### Volume per atom, maximum zone-centre phonon frequency without LO shift, density and minimum optical phonon frequency for crystals that contain germanium: calculated values

For 9 crystals that contain germanium, the volume per atom, maximum zone-centre phonon frequency without LO shift, density and minimum optical phonon frequency were calculated with PBEsol, using GPAW, and are collected in the following table.

| crystal | structure | volume per atom (Å³) | max. phonon at Γ, no LO shift (cm⁻¹) | density (g/cm³) | min. optical phonon at Γ (cm⁻¹) |
|---|---|---|---|---|---|
| Cs2GeI6 | Fm-3m | 40.35 | 163.0 | 5.030 | 22 |
| TiPtGe | half-Heusler | 17.29 | 248.9 | 10.100 | 200 |
| SiGe7 | Pmm2 | 22.58 | 388.7 | 4.932 | 70 |
| SiGe3 | R3m | 22.19 | 394.7 | 4.603 | 65 |
| Si2GeSn | P3m1 | 24.06 | 431.9 | 4.270 | 56 |
| Si2Ge | Imma | 20.98 | 495.1 | 3.398 | 98 |
| GeC | wurtzite | 12.00 | 762.9 | 5.854 | 150 |
| SiGeSn2O8 | Cmmm | 10.36 | 806.2 | 6.229 | 120 |
| SrGaGeH | P3m1 | 18.76 | 1127.5 | 5.112 | 118 |

The density ranges from 3.398 g/cm³ for Si2Ge to 10.100 g/cm³ for TiPtGe. Where the density is higher, the minimum optical phonon frequency is mostly higher too. This does not hold for Cs2GeI6 and Si2Ge. The density of Cs2GeI6 is higher (5.030 g/cm³ against 3.398 g/cm³), but its minimum optical phonon frequency is lower, at 22 cm⁻¹ against 98 cm⁻¹. The density is almost equal for Cs2GeI6 (5.030 g/cm³) and SrGaGeH (5.112 g/cm³), whereas the minimum optical phonon frequency differs clearly, at 22 cm⁻¹ against 118 cm⁻¹. A mean density of 4.686 g/cm³ is found for the 5 crystals that contain silicon, compared with 6.524 g/cm³ for the rest.